Calculated density of states near the Fermi level and substitution energy for 18 point defects in crystals that contain tantalum (PBEsol, VASP 6.6.1).

```
crystal    crystal structure                                                                defect  DOS within 0.4 eV of the Fermi level (states/eV per atom)  substitution energy (eV)
TaAl3                 I4/mmm                                            Hf-doped, cell of 36 atoms                                                      0.210                     -0.26
ZrHfTaSe6                  –                                      I-doped, sheet, cell of 27 atoms                                                      0.303                     -0.02
Ta                       bcc                                            Mo-doped, cell of 32 atoms                                                      1.224                     -0.35
Ta2N               CdI2 type                                            Se-doped, cell of 27 atoms                                                      0.447                      5.68
Ta2AlC              P6_3/mmc                                            Zn-doped, cell of 32 atoms                                                      0.318                      0.53
TaWMo2               Heusler                                            Fe-doped, cell of 32 atoms                                                      0.528                      0.51
TaCo2            cubic Laves                                            Pt-doped, cell of 24 atoms                                                      1.371                     -0.18
ScTaC2                  R-3m                                             S-doped, cell of 28 atoms                                                      0.167                     -1.10
HfTa4NbC6               P2/m                                             O-doped, cell of 24 atoms                                                      0.290                     -2.31
Ta4NbC5                 C2/m                                             W-doped, cell of 30 atoms                                                      0.332                      1.68
TaNbAl6                 Cmmm  Hf-doped, −0.75% biaxial strain in the (010) plane, cell of 32 atoms                                                      0.196                      0.25
Ti3TaSi8                  Cm                                            Zr-doped, cell of 24 atoms                                                      0.339                     -0.14
TaSi4C5                 P3m1                                             P-doped, cell of 40 atoms                                                      0.170                     -0.18
Ta3WN4                 P-6m2                                             V-doped, cell of 32 atoms                                                      0.279                     -0.02
Zr2TaC2N              I4/mmm                                             W-doped, cell of 30 atoms                                                      0.295                      2.14
TaCo3             Cu3Au type                                            Ni-doped, cell of 32 atoms                                                      1.070                     -0.12
TaCr3CN3                P3m1                                             B-doped, cell of 32 atoms                                                      0.506                      0.53
TiTaC2                  Pmmn                                             V-doped, cell of 32 atoms                                                      0.310                      1.17
```

The highest density of states near the Fermi level in the table is that of Pt-doped TaCo2 (1.371 states/eV per atom), the lowest that of S-doped ScTaC2 (0.167 states/eV per atom). Sorting by substitution energy does not put the density of states near the Fermi level in any recognisable order. All defects here are neutral, and their energies are for exchange of atoms with the pure elements.